Here are the minimum direct gap and electron affinity I calculated for 6 films that contain aluminium, using PBEsol+D3 as implemented in GPAW. I should add that the structures used here had already been relaxed with r2SCAN.

```
crystal	crystal structure	film	minimum direct gap (eV)	electron affinity (eV)
AlP(110)	zinc blende	13.5 Å	1.3	4.6
MgAl2C2(10-11)	P-3m1	10.5 Å	1.8	2.0
InAlSb2(11-20)	R3m	4.5 Å	1.5	3.6
GaAlN2(010)	Cm	7.9 Å	2.2	3.5
Al2GaN3(11-20)	P-3m1	7.3 Å	0.3	4.3
Al2GaAs3(11-20)	P3m1	6.0 Å	0.5	4.9
```

The electron affinity tends to move opposite to the minimum direct gap, in the sense that crystals whose minimum direct gap is larger mostly have a smaller electron affinity. An example that does not follow the pattern is AlP(110), whose minimum direct gap of 1.3 eV exceeds the 0.3 eV of Al2GaN3(11-20), while the electron affinity of AlP(110) (4.6 eV) is larger than that of Al2GaN3(11-20) (4.3 eV). The electron affinity ranges from 2.0 eV for MgAl2C2(10-11) up to 4.9 eV for Al2GaAs3(11-20).